**Survey of volume per atom and density across crystals that contain bromine**

The table below gives the volume per atom and density of 7 crystals that contain bromine, calculated with PBE in VASP. Of the quantities tabulated, only the mean atomic mass is obtained from the formula rather than calculated.

\begin{tabular}{lrrrr}
\hline
crystal & structure & mean atomic mass (u) & volume per atom (Å³) & density (g/cm³) \\
\hline
PdBr3 & Cu3Au type & 87 & 24.9 & 5.76 \\
CdBr3 & Cu3Au type & 88 & 27.1 & 5.40 \\
WBr2F2 & P-3m1 & 76 & 19.3 & 6.55 \\
Sr3Br2 & P-3m1 & 85 & 39.1 & 3.59 \\
RbBr & P-3m1 & 83 & 43.3 & 3.17 \\
SiBBr & P6\_3mc & 40 & 17.9 & 3.66 \\
TaBr5 & P6\_3/mmc & 97 & 45.8 & 3.51 \\
\hline
\end{tabular}

In terms of volume per atom, TaBr5 (45.8 Å³) and SiBBr (17.9 Å³) mark the two ends of the range. Taken as a whole, the table suggests that a lower density usually accompanies a larger volume per atom. One departure from the trend involves PdBr3 and SiBBr. The volume per atom is 24.9 Å³ for PdBr3 and 17.9 Å³ for SiBBr, whereas the density is 5.76 g/cm³ and 3.66 g/cm³ respectively, so the density of PdBr3 is higher despite its larger volume per atom. Despite occupying more volume per atom, PdBr3 is denser than SiBBr, since its average atomic mass of 87 u exceeds the 40 u of SiBBr by enough to outweigh the difference in volume.